### Computed electron affinity and minimum direct gap for films that contain phosphorus

We calculated the electron affinity and minimum direct gap of 12 films that contain phosphorus. The method was PBE+D4. The calculations ran in CP2K 2026.2. The crystal structures were relaxed beforehand with PBEsol.

```
crystal          crystal structure                    film  electron affinity (eV)  minimum direct gap (eV)
Ca4P2O(100)                 I4/mmm                   4.5 Å                     1.8                     1.22
Ga2AsP(11-20)                 P3m1                   7.8 Å                     3.7                     1.84
AlGaPN(11-20)                 P3m1                   7.0 Å                     4.3                     1.15
In3AsP2(100)                 I-4m2                   8.4 Å                     4.0                     1.14
Al2InAs2P(010)                  Cm                   6.1 Å                     4.8                     0.76
GaP(110)               zinc blende                  11.5 Å                     4.2                     1.79
BP(10-10)                 wurtzite                  11.0 Å                     4.5                     1.59
InP(110)               zinc blende                  14.5 Å                     4.2                     1.08
Ga3In3As5P(100)                  –  12 Å, P at the surface                     4.2                     0.95
Al5As3P2(100)                 Imm2                   7.9 Å                     4.3                     1.32
GaBP2(11-20)                  P3m1                   3.5 Å                     4.4                     1.35
Ga2PN(11-20)                   R3m                   7.0 Å                     4.2                     1.09
```

Ga2AsP(11-20) has the largest minimum direct gap, with 1.84 eV. Al2InAs2P(010) has the smallest, with 0.76 eV. There is no clear link between the electron affinity and the minimum direct gap in this set. The mean minimum direct gap is 0.98 eV for the 4 crystals that contain indium. It is 1.42 eV for the others.